## Crystals that contain zirconium: band gap, mean nearest-neighbour distance and density

The table covers 7 crystals that contain zirconium. Its columns give the band gap, mean nearest-neighbour distance and density, as calculated with AM05 in VASP 6.6.1. The mean atomic mass depends only on the formula. The calculations do not affect it.

```
crystal     structure  band gap (eV)  mean atomic mass (u)  mean nearest-neighbour distance (Å)  density (g/cm³)
Ba2ZrTiSe6       Pmm2           0.00                 88.76                                 2.70             5.47
ZrS            P4/nmm           0.00                 61.64                                 2.59             5.93
Sr2ZrNbO6      P4/mmm           0.00                 45.54                                 2.19             5.56
CaZrO3           P4mm           3.45                 35.86                                 2.08             4.22
ZrRuSb           P31m           0.00                104.68                                 2.71             9.37
Zr2Pb2N3F3       Pmmm           0.00                 69.59                                 2.25             7.81
ZrO             P-62m           0.00                 53.61                                 2.17             7.08
```

The table shows a tendency. The higher the mean atomic mass, the larger the mean nearest-neighbour distance, in most cases. The tendency does not hold for Zr2Pb2N3F3 and ZrS. The mean atomic mass of Zr2Pb2N3F3 is higher: 69.59 u against 61.64 u. But its mean nearest-neighbour distance is smaller: 2.25 Å against 2.59 Å.

Measured band gaps are usually larger than those calculated with AM05.